14 crystals that contain gallium, each with its band gap, mean nearest-neighbour distance and formation energy. The numbers come from my PBEsol calculations in VASP.

| crystal | band gap (eV) | mean nearest-neighbour distance (Å) | formation energy (eV/atom) |
|---|---|---|---|
| Al5GaN6 (Amm2) | 2.78 | 1.902 | -1.238 |
| YGaIn2N4 (I-4) | 1.00 | 2.053 | -0.506 |
| YGaInN3 (P3m1) | 1.20 | 2.269 | -0.571 |
| Al3GaAs2P2 (P3m1) | 1.26 | 2.397 | -0.457 |
| AlGa2SbP2 (Cm) | 0.73 | 2.401 | -0.310 |
| AlGa2In3P6 (Cm) | 0.94 | 2.404 | -0.299 |
| GaIn4P5 (Imm2) | 0.68 | 2.470 | -0.232 |
| GaMo (P2_13) | 0.00 | 2.518 | 0.034 |
| Ga5BSb5As (Pmm2) | 0.00 | 2.533 | 0.038 |
| GaInSbAs (Pmc2_1) | 0.00 | 2.577 | -0.124 |
| Li4ZnGaAg2 (R3m) | 0.00 | 2.662 | -0.258 |
| Al4Ga3In3Sb10 (Pm) | 0.21 | 2.680 | -0.086 |
| GaInSb2 (Pmn2_1) | 0.00 | 2.689 | -0.069 |
| GaIn3Te2Se2 (C2) | 0.00 | 2.733 | -0.338 |

The formation energy is highest for Ga5BSb5As, with 0.038 eV/atom, and lowest for Al5GaN6, with -1.238 eV/atom. The formation energy and the band gap tend to move in opposite directions here.

GaIn4P5 and GaIn3Te2Se2 go against this. GaIn4P5 has the higher formation energy (-0.232 eV/atom against -0.338 eV/atom), yet its band gap is larger: 0.68 eV against 0.00 eV. 3 crystals contain nitrogen. Their formation energy averages -0.772 eV/atom, against -0.191 eV/atom for the remaining ones.